Using VASP with rev-vdW-DF2, we calculated the layer spacing and ionisation energy of 12 sheets that contain hafnium. The results are tabulated here.

```
crystal     layer spacing (Å)  ionisation energy (eV)
HfSnO3                 6.8871                   5.215
HfSe2                  6.1700                   5.669
ZrHfSe4                6.1598                   5.686
Hf3Se5S                6.1429                   5.779
HfSn2Se5S              6.1347                   6.062
ZrHf2TiSe8             6.1259                   5.544
Hf2Se3S                6.1203                   5.797
HfSeS                  6.0467                   5.910
Hf2TiSe3S3             5.9718                   5.763
HfSnS4                 5.8989                   6.696
Hf2SnS6                5.8972                   6.697
Hf2TiS6                5.7862                   6.302
```

The highest ionisation energy in the table belongs to Hf2SnS6 (6.697 eV), the lowest to HfSnO3 (5.215 eV). The data show a tendency for layer spacing to be smaller where ionisation energy is higher. This does not hold for HfSn2Se5S and Hf2TiSe3S3: HfSn2Se5S has the higher ionisation energy (6.062 eV against 5.763 eV), but its layer spacing is larger (6.1347 Å against 5.9718 Å). Crystals that contain sulfur (8 in total) have a mean ionisation energy of 6.126 eV, against 5.528 eV for the others.